### A look at surface energy and mean nearest-neighbour distance in films that contain chlorine

For 9 films that contain chlorine, we calculated the surface energy and mean nearest-neighbour distance with MACE-MPA-0+D3(BJ), using MACE, and gathered the results in the table.

```
crystal	crystal structure	film	surface energy (J/m²)	mean nearest-neighbour distance (Å)
Zn2NCl(010)	Pna2_1	3.6 Å	1.1	1.98
Bi4PClO4(010)	C2/m	5.7 Å	0.7	2.33
SrCaPCl(110)	P4/mmm	12.1 Å	0.5	2.87
Na5Br2Cl3(100)	C2/m	13.6 Å	0.4	2.78
AgCl(001)	rock salt	5.4 Å	0.3	2.77
KCl(001)	rock salt	15.6 Å	0.2	3.14
K3Na2Cl5(010)	Immm	12.1 Å	0.2	2.94
CsLi2Cl3(110)	Cmcm	7.3 Å	0.2	2.50
CsTlICl(110)	P4mm	13.7 Å	0.2	3.18
```

Look down the table and a trend appears: crystals whose surface energy is higher usually have a mean nearest-neighbour distance that is smaller. Compare SrCaPCl(110) with CsLi2Cl3(110). SrCaPCl(110) has a higher surface energy, 0.5 J/m² against 0.2 J/m², and still its mean nearest-neighbour distance, at 2.87 Å, is larger than that of CsLi2Cl3(110), at 2.50 Å.